Below you find the formation energies for 17 crystals that contain hafnium. The numbers are calculated values. We used PBEsol in VASP. The mean atomic mass is listed for comparison. It is worked out from the formula alone.

| crystal | structure | formation energy (eV/atom) | mean atomic mass (u) |
|---|---|---|---|
| Zr3Hf3Si2O16 | F222 | -3.4130 | 46.72 |
| HfTi2NbO8 | Imm2 | -3.1333 | 41.26 |
| HfNbV2O8 | Pmmm | -2.7668 | 41.77 |
| HfSnO4 | C2/m | -2.6643 | 60.20 |
| ZrHfPb2O6 | Fm-3m | -2.5770 | 78.01 |
| ZrHfCrN3 | I4mm | -1.4834 | 60.62 |
| Hf3Nb3CN5 | P4mm | -1.4720 | 74.69 |
| ZrHfMoN3 | I4mm | -1.4447 | 67.95 |
| HfTaN | Pm | -1.2390 | 124.48 |
| HfRuP | P-62m | -1.1534 | 103.51 |
| Hf2NbC3 | Immm | -0.9209 | 80.99 |
| HfSi | Pnma | -0.9025 | 103.29 |
| Hf3Ti4TaSi8 | Pm | -0.8223 | 70.79 |
| HfTiSi | P-62m | -0.8114 | 84.81 |
| Hf4W3MoSi8 | Pm | -0.4410 | 99.13 |
| Lu3YZr4Hf8 | P-6m2 | 0.0451 | 150.41 |
| HfTa5Ge3C3 | P3m1 | 0.1582 | 111.43 |

Of all crystals here, HfTa5Ge3C3 has the highest formation energy: 0.1582 eV/atom. Zr3Hf3Si2O16 has the lowest formation energy: -3.4130 eV/atom. In most cases a higher formation energy goes with a higher mean atomic mass. Compare HfTiSi with HfTaN. The formation energy is -0.8114 eV/atom for HfTiSi and -1.2390 eV/atom for HfTaN. By the tendency, you would expect the opposite of what we find: the mean atomic mass of HfTiSi is lower, 84.81 u against 124.48 u. The 5 crystals that contain oxygen have a mean formation energy of -2.9109 eV/atom. For the others the mean is -0.8739 eV/atom.